Values of densities of states near the Fermi level for 8 crystals of space group P-6m2 follow. They were calculated with PBEsol in CP2K. Mean atomic masses follow from the formulas, not from the calculations.

```
crystal    mean atomic mass (u)  DOS within 0.2 eV of the Fermi level (states/eV per atom)
Pt9Re                     194.2                                                        1.5
InPd4Bi                   124.9                                                        0.5
RhRu9                     101.3                                                        0.8
SrAlSn                     77.8                                                        0.4
Hf2Mo2CN3                  75.4                                                        0.5
SrAlGe                     62.4                                                        0.4
SrAlSi                     47.6                                                        0.4
VReB4                      46.7                                                        0.3
```

Where the density of states near the Fermi level is higher, the mean atomic mass is mostly higher as well. RhRu9 is an exception: its density of states near the Fermi level is higher than that of InPd4Bi (0.8 states/eV per atom against 0.5 states/eV per atom), yet its mean atomic mass is lower (101.3 u against 124.9 u). Of all entries, Pt9Re has the highest density of states near the Fermi level and VReB4 the lowest density of states near the Fermi level, at 1.5 states/eV per atom and 0.3 states/eV per atom.